### Table of Debye temperature, maximum zone-centre phonon frequency without LO shift and longitudinal speed of sound for crystals that contain gallium

This table reports the Debye temperature, maximum zone-centre phonon frequency without LO shift and longitudinal speed of sound of 9 crystals that contain gallium, calculated with SevenNet-l3i5+D3(BJ) using SevenNet. Mean atomic masses were obtained from the formulas and are not outputs of the calculations.

```
crystal             mean atomic mass (u)  elastic Debye temperature (K)  max. phonon at Γ, no LO shift (cm⁻¹)  longitudinal speed of sound (km/s)
RbGaH8N4 (P4/n)                       16                          290.1                               3477.93                                 3.2
BaGaBH2O3 (P6_3/m)                    33                          332.9                               1571.87                                 4.8
YGaIn4N6 (P3)                         58                          367.6                                581.49                                 5.6
GaIn4N5 (I-4)                         60                          383.0                                576.78                                 5.6
Ga3In2N5 (R3m)                        51                          452.7                                662.26                                 6.1
Ga3SbO6 (R3)                          43                          460.4                                657.77                                 6.1
YGa2InO6 (P-3m1)                      44                          492.0                                651.79                                 6.6
Mg2Ga2O5 (P2_1/m)                     30                          492.2                                767.04                                 6.4
ScAl2GaO6 (P-3m1)                     26                          723.4                                744.67                                 8.8
```

The lowest longitudinal speed of sound is found for RbGaH8N4 (3.2 km/s), the highest longitudinal speed of sound for ScAl2GaO6 (8.8 km/s). Moving to entries with a higher Debye temperature, one usually finds that the longitudinal speed of sound is higher as well.

An exception is Mg2Ga2O5: its Debye temperature (492.2 K) is higher than that of YGa2InO6 (492.0 K), yet its longitudinal speed of sound, 6.4 km/s, is lower than that of YGa2InO6 (6.6 km/s). Splitting the table into the 5 crystals that contain oxygen and the rest gives mean values of longitudinal speed of sound of 6.5 km/s and 5.1 km/s, respectively.

Whether each of these crystals can actually be made is not shown by such calculations. Some are known only on paper.